The table below lists the electron affinity and minimum direct gap of 8 films that contain cadmium, all of which were calculated with PBE+D3 in GPAW. The crystal structures were taken from an earlier relaxation with PBE.

| crystal | crystal structure | film | electron affinity (eV) | minimum direct gap (eV) |
|---|---|---|---|---|
| MgZnCdTe3(11-20) | P3m1 | 6.8 Å | 3.590 | 1.8 |
| CdHgTeSe(11-20) | R3m | 4.6 Å | 3.542 | 1.8 |
| CdTe(10-10) | wurtzite | 12.1 Å | 4.068 | 1.2 |
| Cd2TeSe(11-20) | P3m1 | 4.5 Å | 3.587 | 2.1 |
| ZnCdTe2(11-20) | P3m1 | 9.0 Å | 3.619 | 1.8 |
| CdSnO3(100) | C2/m | 17.4 Å | 6.078 | 0.8 |
| CdS(10-10) | wurtzite | 7.3 Å | 4.372 | 1.6 |
| CaCdF4(100) | Pmmn | 3.9 Å | 3.383 | 4.1 |

On the whole, the electron affinity is smaller where the minimum direct gap is larger, even if not every pair of crystals follows this pattern. Not all crystals follow the trend, as Cd2TeSe(11-20) and CdHgTeSe(11-20) show. The minimum direct gap is larger for Cd2TeSe(11-20) (2.1 eV versus 1.8 eV), but the electron affinity of Cd2TeSe(11-20), 3.587 eV, is larger than that of CdHgTeSe(11-20), 3.542 eV. The minimum direct gap spans a range from 0.8 eV for CdSnO3(100) up to 4.1 eV for CaCdF4(100).